For 11 crystals that contain oxygen, the minimum direct gaps were calculated with LDA in GPAW with local orbitals and are given in the table. Before these calculations, each structure was relaxed with r2SCAN. The mean atomic mass is not a calculated result. It follows from the formula.

```
crystal,mean atomic mass (u),minimum direct gap (eV)
ZrSi2GeO8 (P3m1),29,4.3
ZrGeO4 (I4_1/a),38,3.9
ScNbSi2O8 (I-4m2),27,2.9
Ta2O5 (Pbam),63,2.7
Ta2O5 (Cmmm),63,2.5
ZrTiPb2O6 (P4/mmm),65,2.1
LiO (P6_3/mmc),11,2.0
GaInO3 (P6_3/mmc),47,1.7
Ta2O5 (I4/mmm),63,1.4
MgGeO2 (Pnma),32,1.2
FeSbO2F2 (C2/c),41,0.4
```

Mean atomic mass does not follow minimum direct gap in any clear way across these crystals.